The table holds calculated mean nearest-neighbour distance and density of states near the Fermi level for 8 crystals of two elements. The method was PBEsol, and the program was VASP.

```
crystal              mean nearest-neighbour distance (Å)  DOS within 0.2 eV of the Fermi level (states/eV per atom)
V5Ru (Cmmm)                                         2.54                                                      0.970
GdMn2 (cubic Laves)                                 2.67                                                      1.552
Rh3Mo7 (P3m1)                                       2.69                                                      1.065
MnB2 (R-3m)                                         1.85                                                      0.595
KC (zinc blende)                                    2.78                                                      3.456
Au2P (cubic Laves)                                  2.84                                                      0.259
InTe3 (R3m)                                         3.04                                                      0.626
PtSi2 (Pnnm)                                        2.39                                                      0.327
```

InTe3 has the largest mean nearest-neighbour distance in the table, 3.04 Å. The smallest mean nearest-neighbour distance belongs to MnB2, with 1.85 Å. In this table, knowing the density of states near the Fermi level does not tell us much about the mean nearest-neighbour distance.